**Films that contain fluorine and their electron affinity and maximum atomic spin moment**

The following table holds calculated electron affinity and maximum atomic spin moment for 8 films that contain fluorine. GPAW 26.7.0 was used with PBEsol for all of them.

| crystal | crystal structure | film | electron affinity (eV) | max. spin moment of an atom (μB) |
|---|---|---|---|---|
| FeF2(001) | rutile | 5.6 Å | 4.4 | 3.6 |
| MgCoF4(010) | Cmmm | 6.6 Å | 5.1 | 2.6 |
| Cs2NaFeF6(110) | Fm-3m | 9.2 Å | 4.8 | 4.1 |
| AlFeF5(100) | Immm | 9.0 Å | 4.3 | 3.6 |
| CdCoF4(010) | Cmmm | 6.9 Å | 5.4 | 2.6 |
| TiInF4(110) | P-43m | 7.2 Å | 2.9 | 0.8 |
| NaMoF6(001) | Fm-3m | 4.2 Å | 5.1 | 0.8 |
| CrF3(10-10) | R-3c | 7.1 Å | 5.8 | 2.7 |

In this table the electron affinity and the maximum atomic spin moment show no clear relation. Group the crystals by whether they contain iron. There are 3 that do, with a mean maximum atomic spin moment of 3.8 μB. The others have a mean maximum atomic spin moment of 1.9 μB.